Using the unnamed code with PBEsol, density of states near the Fermi level, substitution energy, distance to the site's neighbours and change in volume per atom were computed for 11 iron-doped crystals, and these values make up the table below.

```
crystal     crystal structure                      defect  DOS within 0.4 eV of the Fermi level (states/eV per atom)  substitution energy (eV)  mean distance to neighbours (Å)  change in volume (%)
Co3NiB2                  Cmmm  Fe-doped, cell of 36 atoms                                                      0.946                    -0.189                           2.4355                 0.172
Ta2V3Mn                  R-3m  Fe-doped, cell of 24 atoms                                                      0.721                    -0.058                           2.4396                -1.095
CoNiPt2Si4                 Pm  Fe-doped, cell of 32 atoms                                                      0.268                    -0.024                           2.5014                -0.234
PtSi                     Pnma  Fe-doped, cell of 32 atoms                                                      0.256                     0.079                           2.5628                -1.576
HfCo2             cubic Laves  Fe-doped, cell of 24 atoms                                                      1.235                     0.110                           2.3865                 0.786
ThReB4                   Cmmm  Fe-doped, cell of 24 atoms                                                      0.344                     0.171                           2.3951                -1.517
OsMo3                   Pm-3n  Fe-doped, cell of 32 atoms                                                      0.957                     0.261                           2.7289                -0.641
MnPt                   P4/mmm  Fe-doped, cell of 32 atoms                                                      0.607                     0.311                           2.6914                -0.222
ThWB4                    Cmmm  Fe-doped, cell of 24 atoms                                                      0.355                     0.541                           2.4074                -1.456
ThIr3B2                P6/mmm  Fe-doped, cell of 36 atoms                                                      0.429                     0.583                           2.1607                -0.937
MoP                   WC type  Fe-doped, cell of 36 atoms                                                      0.406                     1.114                           2.3749                -0.797
```

If the rows are compared pairwise, the one with the higher density of states near the Fermi level usually also has the larger change in volume per atom. Against the tendency, Fe-doped Ta2V3Mn combines a higher density of states near the Fermi level than Fe-doped CoNiPt2Si4 (0.721 states/eV per atom against 0.268 states/eV per atom) with a change in volume per atom that is smaller (-1.095 % against -0.234 %).